For 14 crystals of two elements we calculated the minimum direct gaps with LDA in VASP 6.6.1, and the table collects those values. The structures weren't relaxed again. They had been relaxed with r2SCAN before. Keep in mind that the mean atomic mass comes from the formula, not from the calculations.

| crystal | mean atomic mass (u) | minimum direct gap (eV) |
|---|---|---|
| SiO2 (rutile) | 20.0 | 5.5 |
| TiO2 (I4_1/amd) | 26.6 | 2.3 |
| GeN2 (Pa-3) | 33.5 | 3.0 |
| GeO2 (P4_12_12) | 34.9 | 3.4 |
| Nb2O5 (Pbam) | 38.0 | 2.6 |
| ZrO2 (P4_2/mnm) | 41.1 | 3.5 |
| Sb2O5 (P2_1/c) | 46.2 | 0.5 |
| SnO2 (Pbcn) | 50.2 | 1.4 |
| SnO2 (Pbca) | 50.2 | 1.3 |
| In2O3 (R-3c) | 55.5 | 1.2 |
| WN2 (P-6m2) | 70.6 | 1.5 |
| FeSe2 (Pnnm) | 71.3 | 0.7 |
| GaAs (zinc blende) | 72.3 | 0.3 |
| CsI3 (Pnma) | 128.4 | 1.9 |

The minimum direct gap spans from 0.3 eV for GaAs up to 5.5 eV for SiO2. There's a tendency here in the other direction. Where the minimum direct gap is larger, the mean atomic mass is usually lower. Not every crystal fits, though. CsI3 has a minimum direct gap of 1.9 eV against 0.5 eV for Sb2O5, but its mean atomic mass, at 128.4 u, is higher than the 46.2 u of Sb2O5.